Films that contain indium: electron affinity, minimum direct gap and ionisation energy

The electron affinity, minimum direct gap and ionisation energy given here for 8 films that contain indium are computed values. They come from PBE+D3(BJ) calculations carried out with CP2K. The atomic positions and cell shapes were taken from a prior PBE relaxation.

```
crystal,crystal structure,film,electron affinity (eV),minimum direct gap (eV),ionisation energy (eV)
AlIn4P5(100),I-4,9.3 Å,3.318,1.15,4.38
Al3In2Sb4As(11-20),R3m,6.7 Å,4.615,0.38,4.88
Al2In3Sb3As2(100),Imm2,4.4 Å,3.895,1.05,4.94
In2TeC(11-20),R3m,4.0 Å,3.965,1.25,5.01
GaInO3(0001),R-3,14.3 Å,4.651,1.56,6.19
AlInO3(11-20),R3c,10.4 Å,5.025,1.70,6.73
In2BAs3(11-20),P3m1,4.1 Å,3.815,1.48,5.28
Al2InAs2P(100),Imm2,8.2 Å,4.116,1.60,5.37
```

Of all crystals listed, AlInO3(11-20) has the largest minimum direct gap (1.70 eV). Al3In2Sb4As(11-20) has the smallest minimum direct gap (0.38 eV). The ionisation energy generally increases with the minimum direct gap. This holds for most, though not necessarily all, of the crystals. An example against the trend is AlIn4P5(100). Its minimum direct gap of 1.15 eV exceeds the 0.38 eV of Al3In2Sb4As(11-20). Its ionisation energy of 4.38 eV is nonetheless lower than that of Al3In2Sb4As(11-20), which is 4.88 eV.